The table below lists the mean nearest-neighbour distance and work function of 16 sheets that contain niobium, all calculated with PBEsol in the unnamed plane-wave code.

| crystal | mean nearest-neighbour distance (Å) | work function (eV) |
|---|---|---|
| NbWTe4 | 2.73 | 4.986 |
| NbMoTe4 | 2.73 | 5.025 |
| NbTeSe | 2.64 | 5.102 |
| HfNbTe2SeS | 2.62 | 4.758 |
| ZrNbSnSe6 | 2.62 | 5.471 |
| NbWSe4 | 2.54 | 5.394 |
| NbSn3S8 | 2.52 | 5.840 |
| NbSnS4 | 2.49 | 5.685 |
| Nb3SnS8 | 2.47 | 5.457 |
| Ta3NbS8 | 2.46 | 6.022 |
| TaNbS4 | 2.45 | 6.048 |
| TaNb3S8 | 2.45 | 6.107 |
| NbW2Se3S3 | 2.44 | 5.513 |
| NbWS4 | 2.41 | 5.936 |
| Nb2W2MoS10 | 2.40 | 5.867 |
| NbO2 | 2.06 | 7.078 |

The largest work function in this set belongs to NbO2 (7.078 eV). The smallest belongs to HfNbTe2SeS (4.758 eV). Crystals with a larger mean nearest-neighbour distance tend to have a smaller work function, though not in every case.

The trend does not hold for TaNb3S8 and Nb2W2MoS10. TaNb3S8 has a larger mean nearest-neighbour distance than Nb2W2MoS10 (2.45 Å and 2.40 Å). Its work function of 6.107 eV is still larger than the 5.867 eV of Nb2W2MoS10. Ta3NbS8 and NbW2Se3S3 form another exception. The mean nearest-neighbour distance of Ta3NbS8 is 2.46 Å and that of NbW2Se3S3 is 2.44 Å, so Ta3NbS8 has the larger mean nearest-neighbour distance of the two. Its work function, however, is larger: 6.022 eV for Ta3NbS8 against 5.513 eV for NbW2Se3S3. The 4 crystals that contain tellurium have a mean work function of 4.968 eV. The others average 5.868 eV.